For 15 crystals of space group I4mm, the transverse speed of sound, elastic constant C33 and maximum zone-centre phonon frequency without LO shift given here were calculated with PET-OMat-S, using UPET.

| crystal | transverse speed of sound (km/s) | C33 (GPa) | max. phonon at Γ, no LO shift (cm⁻¹) |
|---|---|---|---|
| HfTaWC3 | 3.514 | 617.0 | 656.7 |
| CoCuPt | 2.465 | 213.3 | 249.1 |
| SrNiGe3 | 2.378 | 119.2 | 223.8 |
| NiIrRu | 3.162 | 342.8 | 250.9 |
| BaAl3Cu | 2.723 | 70.7 | 262.1 |
| YSc2In2N5 | 4.101 | 257.3 | 595.4 |
| Ce2GaSb4As | 1.676 | 83.8 | 150.9 |
| ZrHfCrN3 | 3.764 | 399.9 | 664.8 |
| CoCu3Ag | 2.200 | 152.9 | 245.7 |
| WMoN2 | 3.193 | 235.3 | 552.2 |
| Al3NiRu | 3.869 | 257.8 | 418.3 |
| Fe2Ni2Pt | 2.740 | 262.8 | 270.0 |
| NiCu2AuSn2 | 1.817 | 127.5 | 217.2 |
| LaRhSn3 | 1.646 | 116.1 | 223.0 |
| Fe2Ni2Ru | 2.972 | 224.5 | 269.7 |

- The transverse speed of sound ranges from 1.646 km/s for LaRhSn3 to 4.101 km/s for YSc2In2N5.
- In general, the maximum zone-centre phonon frequency without LO shift tends to be higher where the transverse speed of sound is higher, though not in every case.
- NiIrRu goes against this trend. Its transverse speed of sound is higher than that of Fe2Ni2Pt, 3.162 km/s against 2.740 km/s. Yet its maximum zone-centre phonon frequency without LO shift is lower, 250.9 cm⁻¹ against 270.0 cm⁻¹.
- Although their transverse speeds of sound are close (3.162 km/s for NiIrRu, 3.193 km/s for WMoN2), the maximum zone-centre phonon frequencies without LO shift of NiIrRu and WMoN2 differ clearly: 250.9 cm⁻¹ against 552.2 cm⁻¹.
- For the 3 crystals in the table that contain nitrogen, the mean transverse speed of sound comes to 3.686 km/s. The remaining crystals have a mean of 2.597 km/s.